## Computed Poisson's ratio and lattice parameter c for crystals of space group P4/m

We calculated the Poisson's ratio and lattice parameter c of 6 crystals of space group P4/m with PBE, using VASP 6.6.1, and the results are given below.

| crystal | Poisson's ratio | c (Å) |
|---|---|---|
| Na2LiSbI6 | 0.3513 | 5.859 |
| Sr2HfSnO6 | 0.2451 | 4.174 |
| Li2TaSbO6 | 0.2326 | 3.942 |
| Li2TaNbO6 | 0.2248 | 3.940 |
| Li2TaAsO6 | 0.2163 | 3.867 |
| Na2TaNbO6 | 0.1876 | 3.985 |

At the top of the range in Poisson's ratio stood Na2LiSbI6 with 0.3513, and at the bottom Na2TaNbO6 with 0.1876. Crystals with a larger lattice parameter c mostly had a higher Poisson's ratio as well. A counterexample was Na2TaNbO6 compared with Li2TaNbO6. Its lattice parameter c of 3.985 Å exceeded the 3.940 Å of Li2TaNbO6, but its Poisson's ratio of 0.1876 was lower than the 0.2248 of Li2TaNbO6.

These calculations did not show whether all of these crystals can be made, and some exist only on paper.